## Calculated outward shift of the neighbours, defect formation energy and maximum shift of a host atom for point defects in crystals that contain cobalt

The outward shift of the neighbours, defect formation energy and maximum shift of a host atom of 9 point defects in crystals that contain cobalt follow. They were calculated with MACE, using MACE-MPA-0.

| crystal | crystal structure | defect | mean outward shift of neighbours (Å) | defect formation energy (eV) | max. shift of a host atom (Å) |
|---|---|---|---|---|---|
| CoAu3 | Cu3Au type | Co vacancy, cell of 31 atoms | −0.011 | −0.5 | 0.01 |
| CoNiPt | P3m1 | Ni-on-Co antisite, cell of 27 atoms | 0.014 | 0.0 | 0.03 |
| CoNiSi4 | R-3m | Ni-on-Co antisite, cell of 24 atoms | 0.033 | 0.4 | 0.03 |
| Al2CoAg | P4/mmm | Co-on-Ag antisite, −2.4% biaxial strain in the (001) plane, cell of 32 atoms | −0.059 | −0.1 | 0.08 |
| TiTaAl3Co3 | P-4m2 | Ti-on-Al antisite (next to 4 Al, 4 Co and 4 Ta), cell of 32 atoms | 0.030 | 0.5 | 0.08 |
| Co2PdPtSi4 | Pm | Pt-on-Co antisite (next to 2 Co, 2 Pd and 6 Si), cell of 32 atoms | 0.081 | −0.2 | 0.14 |
| Co3RuSi4 | R3 | Ru vacancy, cell of 31 atoms | −0.083 | 1.7 | 0.19 |
| VCoSi | half-Heusler | Co vacancy, cell of 23 atoms | −0.113 | 1.9 | 0.23 |
| ThCoSi3 | I4mm | Th-on-Co antisite, cell of 25 atoms | 0.321 | 6.9 | 1.11 |

In most cases a higher defect formation energy goes with a larger maximum shift of a host atom. This is a tendency, not a law. Not every pair fits. For the Ni-on-Co antisite in CoNiSi4 the defect formation energy is 0.4 eV and the maximum shift of a host atom is 0.03 Å. For the Pt-on-Co antisite in Co2PdPtSi4 they are −0.2 eV and 0.14 Å. The maximum shift of a host atom of the Ni-on-Co antisite in CoNiSi4 is smaller, although its defect formation energy is higher. The mean defect formation energy is 2.1 eV for the 5 crystals that contain silicon, and 0.0 eV for the rest. All defects carry no charge. Energies are given for exchange of atoms with the pure elements.